This entry records the maximum atomic spin moment, maximum gap near the Fermi level and distance to the site's neighbours of 7 point defects in crystals that contain nitrogen. The values came from r2SCAN calculations run in VASP 6.6.1.

\begin{tabular}{lrrrrr}
\hline
crystal & crystal structure & defect & max. spin moment of an atom (μB) & max. gap near the Fermi level (eV) & mean distance to neighbours (Å) \\
\hline
SiGe2Sn3N8 & Pm & 6.25\% S & 0.19 & 0.4 & 2.3161 \\
AlN & zinc blende & Si-doped, cell of 32 atoms & 0.21 & 1.5 & 2.2534 \\
CuCSN & R3m & Mn-doped, cell of 32 atoms & 3.70 & 1.6 & 1.9210 \\
ScN & zinc blende & Pb-doped, cell of 32 atoms & 0.14 & 1.7 & 2.3564 \\
Si3Ge2SnN8 & Pm & In-doped, cell of 28 atoms & 0.35 & 2.3 & 2.0465 \\
Al5GaN6 & R3 & 4.17\% C & 0.32 & 3.2 & 1.9718 \\
SiGeN2O & Cc & 25\% Ga & 0.27 & 3.6 & 1.8766 \\
\hline
\end{tabular}

Crystals with a larger distance to the site's neighbours mostly had a smaller maximum atomic spin moment. Against this tendency, the maximum atomic spin moment of In-doped Si3Ge2SnN8 (0.35 μB) was larger than that of SiGeN2O with 25% Ga (0.27 μB), even though In-doped Si3Ge2SnN8 had the larger distance to the site's neighbours (2.0465 Å against 1.8766 Å). The distance to the site's neighbours was largest for Pb-doped ScN (2.3564 Å) and smallest for SiGeN2O with 25% Ga (1.8766 Å).